### Maximum zone-centre phonon frequency without LO shift, volume per atom and minimum optical phonon frequency of crystals with the half-Heusler structure that contain tin

We calculated the maximum zone-centre phonon frequency without LO shift, volume per atom and minimum optical phonon frequency of 15 crystals with the half-Heusler structure that contain tin with PET-OMat-S, using UPET 0.3.1. The results are collected in the table.

```
crystal  max. phonon at Γ, no LO shift (cm⁻¹)  volume per atom (Å³)  min. optical phonon at Γ (cm⁻¹)
LiMgSn                                  374.5                21.876                              158
HfNiSn                                  220.7                18.944                              167
MgAgSn                                  181.1                23.494                              127
HfPdSn                                  180.6                21.442                              143
MgZnSn                                  176.7                22.483                              136
CuAgSn                                  172.3                19.769                              112
InNiSn                                  164.2                20.166                              133
MnPtSn                                  163.5                19.967                              159
HfPtSn                                  161.8                21.633                              144
YPtSn                                   153.5                24.583                               87
MnAuSn                                  152.2                21.499                              140
LiSnBi                                  144.7                32.408                               91
ThPtSn                                  134.5                26.381                              108
InCuSn                                  133.1                21.996                              113
InAuSn                                  103.8                25.552                              101
```

The volume per atom was largest for LiSnBi (32.408 Å³) and smallest for HfNiSn (18.944 Å³). In most cases, the crystals with the higher minimum optical phonon frequency showed the smaller volume per atom. LiMgSn and CuAgSn went against the tendency. The minimum optical phonon frequency was higher for LiMgSn (158 cm⁻¹) than for CuAgSn (112 cm⁻¹), while the volume per atom of LiMgSn (21.876 Å³) was larger than that of CuAgSn (19.769 Å³). Replacing one element by heavier members of its group gave the series HfNiSn 18.944 Å³, HfPdSn 21.442 Å³, HfPtSn 21.633 Å³. The volume per atom increased at each step.